**Films with (11-20) faces: surface energy, mean nearest-neighbour distance, minimum direct gap and electron affinity**

Here we give calculated surface energy, mean nearest-neighbour distance, minimum direct gap and electron affinity for 16 films with (11-20) faces. All values come from PBE runs in GPAW.

| crystal | crystal structure | film | surface energy (J/m²) | mean nearest-neighbour distance (Å) | minimum direct gap (eV) | electron affinity (eV) |
|---|---|---|---|---|---|---|
| Ga2InBiAs2(11-20) | P3m1 | 8.6 Å | 0.3 | 2.59 | 0.55 | 3.985 |
| AlBAs2(11-20) | R3m | 5.5 Å | 0.5 | 2.10 | 0.58 | 3.847 |
| GaIn2As3(11-20) | P3m1 | 10.7 Å | 0.4 | 2.57 | 0.67 | 4.213 |
| SrAl2Si2(11-20) | P-3m1 | 8.4 Å | 0.8 | 2.62 | 0.80 | 3.178 |
| TiSiC2(11-20) | P6_3mc | 6.4 Å | 1.8 | 1.88 | 0.88 | 3.446 |
| Ca2TeSe(11-20) | R-3m | 6.5 Å | 0.7 | 3.00 | 1.08 | 2.965 |
| ZnSiN2(11-20) | R-3m | 5.7 Å | 1.2 | 1.84 | 1.08 | 4.288 |
| Al2CuAgO4(11-20) | P-6m2 | 5.8 Å | 1.1 | 1.86 | 1.13 | 3.652 |
| CdSnTe3(11-20) | R3m | 4.4 Å | 0.0 | 2.85 | 1.18 | 3.953 |
| InAlSb2(11-20) | P3m1 | 4.5 Å | 0.3 | 2.69 | 1.49 | 3.700 |
| Ga3AlAs4(11-20) | P3m1 | 4.1 Å | 0.4 | 2.43 | 1.88 | 3.694 |
| GaAlAs2(11-20) | P3m1 | 4.0 Å | 0.5 | 2.43 | 1.94 | 3.702 |
| LaAuO2(11-20) | R-3m | 5.8 Å | 0.7 | 2.10 | 2.09 | 1.877 |
| Cs2GaAgCl6(11-20) | P-3m1 | 7.4 Å | 0.1 | 2.60 | 2.51 | 3.106 |
| PbAs2O6(11-20) | P-31m | 10.0 Å | 0.5 | 1.89 | 2.80 | 4.473 |
| Tl3ICl2(11-20) | P-6m2 | 4.6 Å | 0.1 | 3.04 | 2.97 | 2.585 |

- Crystals with a higher surface energy tend to have a smaller mean nearest-neighbour distance.
- Compare Ca2TeSe(11-20) and Ga2InBiAs2(11-20): Ca2TeSe(11-20) has the higher surface energy, 0.7 J/m² against 0.3 J/m², yet its mean nearest-neighbour distance of 3.00 Å is larger than the 2.59 Å found for Ga2InBiAs2(11-20).
- Another exception is SrAl2Si2(11-20). Compared with Ga3AlAs4(11-20), it has a higher surface energy, 0.8 J/m² against 0.4 J/m², yet a mean nearest-neighbour distance that is larger, 2.62 Å against 2.43 Å.
- Of all entries, TiSiC2(11-20) has the highest surface energy, at 1.8 J/m², and CdSnTe3(11-20) the lowest, at 0.0 J/m².